**Calculated elastic constant C13, elastic constant C11 and shear modulus of crystals of space group P-4m2**

For 21 crystals of space group P-4m2 I computed elastic constant C13, elastic constant C11 and shear modulus at the PET-OMat-S level in UPET. The table gives the values.

| crystal | C13 (GPa) | C11 (GPa) | shear modulus (GPa) |
|---|---|---|---|
| CuAsTe2 | 28.41 | 79.42 | 6.45 |
| LiAgPbN2 | 40.43 | 122.99 | 15.43 |
| LuMgZn3In3 | 36.06 | 69.04 | 16.84 |
| La2CuRuSb4 | 52.56 | 101.20 | 19.67 |
| ZnCuS2 | 67.98 | 107.96 | 20.11 |
| Al2GaTlSb4 | 31.78 | 75.08 | 22.65 |
| GeSnPbC | 47.68 | 91.09 | 24.95 |
| Na2FeCoAs2 | 28.89 | 101.88 | 28.54 |
| Al3CuAs2Te2 | 43.98 | 105.15 | 30.84 |
| AlInAs2 | 42.90 | 106.28 | 31.29 |
| NaVCuN2 | 28.62 | 172.83 | 33.22 |
| TiNbAl2Co4 | 128.21 | 207.44 | 33.59 |
| Li2CrCoP2 | 40.50 | 116.91 | 38.73 |
| NiPd2PtSi2 | 144.22 | 227.69 | 41.43 |
| NbSiC2 | 148.84 | 295.54 | 43.39 |
| Ti2Al3Co3 | 114.55 | 169.15 | 51.27 |
| TaSiC2 | 152.12 | 310.95 | 57.13 |
| Li12CrMoN8 | 32.65 | 185.39 | 69.10 |
| Fe3Co3Pt2 | 124.47 | 222.60 | 76.93 |
| V3Fe3Co2 | 153.71 | 316.17 | 80.15 |
| ZrHf2WO8 | 60.27 | 382.45 | 96.40 |

Sorting by shear modulus shows a tendency: the crystals with a higher shear modulus mostly have a higher elastic constant C11. This does not hold for GeSnPbC and LiAgPbN2. Although GeSnPbC has the higher shear modulus (24.95 GPa against 15.43 GPa), its elastic constant C11 of 91.09 GPa is lower than that of LiAgPbN2, 122.99 GPa. I also find the tendency broken by Na2FeCoAs2 and ZnCuS2. The shear modulus of Na2FeCoAs2 is higher, 28.54 GPa compared with 20.11 GPa, but its elastic constant C11 of 101.88 GPa is lower than the 107.96 GPa of ZnCuS2. The highest shear modulus in the table belongs to ZrHf2WO8 (96.40 GPa), the lowest to CuAsTe2 (6.45 GPa).